Crystals of space group P4/mmm: calculated density, density of states near the Fermi level and mean nearest-neighbour distance

The following table gives density, density of states near the Fermi level and mean nearest-neighbour distance for 13 crystals of space group P4/mmm. The values were obtained with r2SCAN, as implemented in the unnamed plane-wave code.

```
crystal    density (g/cm³)  DOS within 0.2 eV of the Fermi level (states/eV per atom)  mean nearest-neighbour distance (Å)
LiNb2BiO6              6.4                                                      0.390                                 2.15
SrCaTa2O6              7.5                                                      0.236                                 2.17
Zr3HfC4                8.0                                                      0.127                                 2.33
HfNbSiC                8.7                                                      0.422                                 2.44
NbGaCo2                9.2                                                      0.641                                 2.51
Al4CuRh5               8.7                                                      0.277                                 2.54
CaPd5Se                9.0                                                      0.355                                 2.64
TiTa2Ru3              12.9                                                      0.859                                 2.69
RuW                   16.1                                                      0.936                                 2.74
TaRu                  14.9                                                      0.912                                 2.74
Ti2TaMo3               9.7                                                      1.498                                 2.75
GaHgTeSe               8.0                                                      0.344                                 2.90
MgZnTe2                5.7                                                      0.270                                 2.92
```

Of the crystals listed, Ti2TaMo3 has the highest density of states near the Fermi level (1.498 states/eV per atom) and Zr3HfC4 the lowest (0.127 states/eV per atom). Crystals with a higher density of states near the Fermi level mostly have a higher density as well. LiNb2BiO6 does not follow this tendency: its density of states near the Fermi level is higher than that of Al4CuRh5 (0.390 states/eV per atom compared with 0.277 states/eV per atom), yet its density is lower (6.4 g/cm³ compared with 8.7 g/cm³). Of the crystals in the table, 4 contain tantalum. Their mean density of states near the Fermi level is 0.876 states/eV per atom, while the others average 0.418 states/eV per atom.